Minimum direct gap and effective electron mass for a set of crystals that contain oxygen

Listed here are 8 crystals that contain oxygen with their minimum direct gap and effective electron mass, each obtained from an mBJ calculation in VASP 6.6.1. Before these calculations, all structures were relaxed with PBEsol.

| crystal | minimum direct gap (eV) | electron mass (mₑ) |
|---|---|---|
| SnPb2O6 (C2/m) | 0.896 | 0.20 |
| MgZn4CdO6 (P3m1) | 1.631 | 0.49 |
| MgCdSn2O4 (Pm) | 1.774 | 0.52 |
| NaPb2BiO6 (P4mm) | 2.049 | 0.35 |
| NaCoO2 (R-3m) | 4.125 | 1.78 |
| MgHfO3 (I4/mcm) | 4.402 | 0.44 |
| LuYO3 (P-3m1) | 6.297 | 1.10 |
| ScAl3O6 (R3) | 6.636 | 3.66 |

Among these crystals, ScAl3O6 has the largest minimum direct gap (6.636 eV) and SnPb2O6 the smallest (0.896 eV). Crystals with a larger effective electron mass mostly have a larger minimum direct gap as well, though not in every case. The trend does not hold for MgZn4CdO6 and NaPb2BiO6. Although MgZn4CdO6 has the larger effective electron mass (0.49 mₑ against 0.35 mₑ), its minimum direct gap is smaller: 1.631 eV against 2.049 eV.